**Computed longitudinal speed of sound, Grüneisen parameter and linear thermal expansion coefficient at 300 K for a set of crystals of space group R-3m**

What follows is a table of longitudinal speed of sound, Grüneisen parameter and linear thermal expansion coefficient at 300 K for 15 crystals of space group R-3m, computed with VASP at the PBEsol level.

| crystal | longitudinal speed of sound (km/s) | Grüneisen parameter at 300 K | linear thermal expansion at 300 K (×10⁻⁶/K) |
|---|---|---|---|
| Ba2AsCl | 3.312 | 1.572 | 22 |
| PbSnS2 | 3.999 | 2.315 | 21 |
| InBiTe2 | 3.023 | 1.615 | 18 |
| NaLuS2 | 4.360 | 1.386 | 17 |
| ZnGeN2 | 6.970 | 2.320 | 12 |
| P | 6.785 | 0.909 | 12 |
| ScAlIn2N4 | 7.359 | 2.038 | 10 |
| GaInO2 | 5.870 | 1.492 | 9 |
| MgGeN2 | 8.571 | 1.679 | 9 |
| Zr2AlB6 | 9.636 | 1.514 | 6 |
| HfV2B6 | 8.835 | 1.526 | 6 |
| Y2HfB6 | 8.057 | 1.310 | 6 |
| MgHf2B6 | 7.739 | 1.316 | 5 |
| Zr2VB6 | 9.756 | 1.433 | 5 |
| ZrNb2B6 | 9.326 | 1.554 | 5 |

- In general, the longitudinal speed of sound runs against the linear thermal expansion coefficient at 300 K: where the linear thermal expansion coefficient at 300 K is larger, the longitudinal speed of sound is usually lower.
- One departure from this trend is Zr2AlB6: its linear thermal expansion coefficient at 300 K of 6 ×10⁻⁶/K is larger than that of MgHf2B6 (5 ×10⁻⁶/K), yet its longitudinal speed of sound, 9.636 km/s, is higher than the 7.739 km/s of MgHf2B6.
- The crystals ZnGeN2 and GaInO2 likewise depart from the tendency. Although ZnGeN2 has the larger linear thermal expansion coefficient at 300 K of the two, 12 ×10⁻⁶/K against 9 ×10⁻⁶/K for GaInO2, it shows the higher longitudinal speed of sound, 6.970 km/s against 5.870 km/s.
- Splitting the table into the 3 crystals that contain zirconium and all others gives mean longitudinal speeds of sound of 9.573 km/s and 6.240 km/s, respectively.
- Among the crystals listed, the highest longitudinal speed of sound belongs to Zr2VB6 (9.756 km/s) and the lowest longitudinal speed of sound to InBiTe2 (3.023 km/s).